For 7 crystals that contain oxygen I computed the density, net spin moment per atom and mean nearest-neighbour distance with PBE in VASP 6.6.1. The table gives the results.

| crystal | structure | density (g/cm³) | net moment per atom (μB) | mean nearest-neighbour distance (Å) |
|---|---|---|---|---|
| Mg4MnO5 | R-3m | 3.89 | 0.5 | 2.1373 |
| Sr2CuTeO6 | I4/m | 5.86 | 0.1 | 2.1019 |
| VO2 | fluorite | 5.13 | 0.3 | 2.0581 |
| Mg3CuO4 | C2/m | 4.30 | 0.1 | 2.0509 |
| RuPbO4 | Cmmm | 7.93 | 0.0 | 2.0254 |
| SrCu2B2O6 | I4/mcm | 3.87 | 0.2 | 1.6001 |
| CoSO4 | Cmcm | 3.71 | 0.5 | 1.5747 |

With a density of 3.89 g/cm³ for Mg4MnO5 and 3.87 g/cm³ for SrCu2B2O6, the two are close, yet the net spin moment per atom differs clearly: 0.5 μB against 0.2 μB. Broadly, the net spin moment per atom falls as the density rises across the table, though not in every case.

Compared with SrCu2B2O6, Mg4MnO5 has a higher density (3.89 g/cm³ against 3.87 g/cm³) and still a net spin moment per atom that is larger (0.5 μB against 0.2 μB). Taking the 3 crystals that contain copper separately, I get a mean net spin moment per atom of 0.1 μB. The other crystals average 0.3 μB.